The following table gives lattice parameter a and density for 9 crystals with the rutile structure. The values were obtained from revPBE calculations performed with SIESTA 5.4.2. The values of mean atomic mass derive from the composition, not from the calculations.

| crystal | a (Å) | mean atomic mass (u) | density (g/cm³) |
|---|---|---|---|
| IrSe2 | 5.7711 | 117 | 8.8 |
| Hf2N | 5.3817 | 124 | 13.0 |
| WO2 | 5.0116 | 72 | 10.5 |
| Ti2N | 4.9843 | 37 | 4.8 |
| NbO2 | 4.9820 | 42 | 5.7 |
| ZrO2 | 4.9222 | 41 | 5.2 |
| HfO2 | 4.8934 | 70 | 9.0 |
| TiO2 | 4.6688 | 27 | 4.1 |
| SiO2 | 4.2542 | 20 | 4.1 |

As a rule, though not without exception, the crystals with a larger lattice parameter a also show a higher mean atomic mass. The tendency does not hold for Ti2N compared with HfO2. Although the lattice parameter a of Ti2N is larger, 4.9843 Å as opposed to 4.8934 Å, its mean atomic mass of 37 u is lower than the 70 u of HfO2. Averaged over the 6 crystals that contain oxygen, the lattice parameter a is 4.7887 Å. For the remaining crystals the mean is 5.3790 Å. Among the crystals listed, IrSe2 has the largest lattice parameter a (5.7711 Å) and SiO2 the smallest (4.2542 Å). For TiO2 4.6688 Å, ZrO2 4.9222 Å, HfO2 4.8934 Å, the lattice parameter a shows no steady trend as the varying element descends its group.